Calculated maximum gap near the Fermi level and maximum shift of a host atom for point defects in crystals that contain selenium

Each of the 18 point defects in crystals that contain selenium in the table was calculated with PBE in VASP 6.6.1, and the table gives the resulting maximum gap near the Fermi level and maximum shift of a host atom.

\begin{tabular}{lrrrr}
\hline
crystal & crystal structure & defect & max. gap near the Fermi level (eV) & max. shift of a host atom (Å) \\
\hline
Bi2Sb2Te3Se3 & – & Te vacancy (next to 3 Sb), sheet, cell of 19 atoms & 0.5 & 0.2 \\
Bi2Sb2Te2SeS3 & – & S-on-Sb antisite (3-fold site), sheet, cell of 20 atoms & 0.8 & 0.9 \\
Cd4TeSe3 & P3m1 & Te vacancy, cell of 31 atoms & 0.6 & 0.7 \\
WSeS & – & Se-on-S antisite, sheet, cell of 36 atoms & 1.7 & 0.0 \\
Bi2TeSe2 & – & Se-on-Te antisite, sheet, cell of 35 atoms & 1.0 & 0.1 \\
Sb4Te5Se & – & Se-on-Te antisite (site 2 of 3), sheet, cell of 20 atoms & 0.5 & 0.1 \\
TeSe5 & P1 & Se-on-Te antisite, cell of 30 atoms & 0.7 & 0.1 \\
Mg4TeSeS2 & Cmmm & S vacancy, cell of 31 atoms & 0.7 & 0.2 \\
MgPbTeSe & R3m & Se vacancy, cell of 27 atoms & 0.7 & 0.4 \\
Zn4Te2SeS & P3m1 & Te vacancy (site 2 of 2), cell of 31 atoms & 0.7 & 1.2 \\
Cd8TeSe7 & Cm & Cd vacancy (site 7 of 8), cell of 31 atoms & 0.6 & 0.2 \\
PbSe & rock salt & O interstitial, cell of 33 atoms & 0.4 & 0.6 \\
InBiSe3 & – & Se vacancy (next to 1 Bi and 2 In), sheet, cell of 19 atoms & 0.3 & 0.3 \\
ZnBeSe2 & P3m1 & Be-on-Zn antisite, cell of 36 atoms & 2.2 & 0.2 \\
Zn6SeS5 & Cm & S vacancy (site 4 of 5), cell of 23 atoms & 1.5 & 0.8 \\
HfTeSe & – & Te-on-Se antisite, sheet, cell of 36 atoms & 0.4 & 0.1 \\
MgH2SeO5 & C2/c & Mg-on-Se antisite, cell of 36 atoms & 2.0 & 0.3 \\
MgGeSeS & R3m & Se vacancy, cell of 27 atoms & 0.9 & 0.5 \\
\hline
\end{tabular}

The maximum shift of a host atom ranges from 0.0 Å for the Se-on-S antisite in WSeS to 1.2 Å for the Te vacancy in Zn4Te2SeS. Within this set, there is no evident tendency linking maximum shift of a host atom with maximum gap near the Fermi level. The mean maximum shift of a host atom is 0.7 Å for the 3 crystals that contain zinc and 0.3 Å for all other entries.